For 13 crystals of space group I-4m2, we calculated the formation energy and density of states near the Fermi level. The calculations used PBE and were carried out in CP2K 2026.2. The mean atomic mass comes from the formula alone, not from the calculations.

```json
[
  {"crystal": "VRuN", "mean atomic mass (u)": 55.3, "formation energy (eV/atom)": -0.3370, "DOS within 0.2 eV of the Fermi level (states/eV per atom)": 0.83},
  {"crystal": "HfSeSN2", "mean atomic mass (u)": 63.5, "formation energy (eV/atom)": -0.1536, "DOS within 0.2 eV of the Fermi level (states/eV per atom)": 0.65},
  {"crystal": "Ga2GeTe4", "mean atomic mass (u)": 103.2, "formation energy (eV/atom)": -0.1368, "DOS within 0.2 eV of the Fermi level (states/eV per atom)": 0.62},
  {"crystal": "ScGaGeTe4", "mean atomic mass (u)": 99.7, "formation energy (eV/atom)": -0.5129, "DOS within 0.2 eV of the Fermi level (states/eV per atom)": 0.56},
  {"crystal": "PdSiGe", "mean atomic mass (u)": 69.0, "formation energy (eV/atom)": 0.0605, "DOS within 0.2 eV of the Fermi level (states/eV per atom)": 0.53},
  {"crystal": "PdPtSi", "mean atomic mass (u)": 109.9, "formation energy (eV/atom)": -0.6315, "DOS within 0.2 eV of the Fermi level (states/eV per atom)": 0.45},
  {"crystal": "AlGa2Sb2N", "mean atomic mass (u)": 70.7, "formation energy (eV/atom)": 0.1575, "DOS within 0.2 eV of the Fermi level (states/eV per atom)": 0.33},
  {"crystal": "CaZrAu2Se4", "mean atomic mass (u)": 105.1, "formation energy (eV/atom)": -0.7634, "DOS within 0.2 eV of the Fermi level (states/eV per atom)": 0.29},
  {"crystal": "PdPtGe", "mean atomic mass (u)": 124.7, "formation energy (eV/atom)": -0.3849, "DOS within 0.2 eV of the Fermi level (states/eV per atom)": 0.29},
  {"crystal": "GaInGeS4", "mean atomic mass (u)": 55.1, "formation energy (eV/atom)": -0.3245, "DOS within 0.2 eV of the Fermi level (states/eV per atom)": 0.21},
  {"crystal": "ScGaGeS4", "mean atomic mass (u)": 45.1, "formation energy (eV/atom)": -0.8243, "DOS within 0.2 eV of the Fermi level (states/eV per atom)": 0.20},
  {"crystal": "GaGeSbS4", "mean atomic mass (u)": 56.1, "formation energy (eV/atom)": -0.1881, "DOS within 0.2 eV of the Fermi level (states/eV per atom)": 0.19},
  {"crystal": "Si2GeSnC2", "mean atomic mass (u)": 45.3, "formation energy (eV/atom)": 0.4812, "DOS within 0.2 eV of the Fermi level (states/eV per atom)": 0.15}
]
```

Sorting the crystals by mean atomic mass does not sort them by formation energy in any recognisable way. At the top of the formation energy scale sits Si2GeSnC2, with 0.4812 eV/atom. At the bottom sits ScGaGeS4, with -0.8243 eV/atom. The mean atomic mass barely separates ScGaGeS4 (45.1 u) from Si2GeSnC2 (45.3 u). The formation energy does, at -0.8243 eV/atom and 0.4812 eV/atom.

Computing a crystal's properties does not show that it can be made. Several of these crystals exist only on paper.